This report covers 11 crystals that contain potassium. Their transverse speed of sound and minimum optical phonon frequency were obtained from PBE calculations carried out with GPAW.

| crystal | structure | transverse speed of sound (km/s) | min. optical phonon at Γ (cm⁻¹) |
|---|---|---|---|
| K4I3Cl | Pm-3m | 1.510 | -32 |
| K3Bi | P6_3/mmc | 1.419 | 27 |
| K3SI | R3 | 1.570 | 27 |
| CsKTe3 | Cmc2_1 | 1.194 | 28 |
| KTaAg2S4 | I-42m | 1.255 | 29 |
| K2Sn2SbAs | P3m1 | 1.844 | 32 |
| K2Ca2BiAs | P4mm | 1.731 | 42 |
| K2LiSb | Cmcm | 1.871 | 58 |
| RbKH2 | R-3m | 2.135 | 65 |
| KYC4 | C2/m | 2.633 | 97 |
| KYS2 | R-3m | 3.023 | 100 |

If you compare two crystals from the table, the one with the higher minimum optical phonon frequency usually also has the higher transverse speed of sound. An example that breaks the trend is CsKTe3, which has a higher minimum optical phonon frequency than K4I3Cl (28 cm⁻¹ and -32 cm⁻¹) but a transverse speed of sound that is lower (1.194 km/s and 1.510 km/s).

A word on the phonon table for those new to it: negative frequencies are how imaginary ones are written, and any structure that has them is not stable in this form.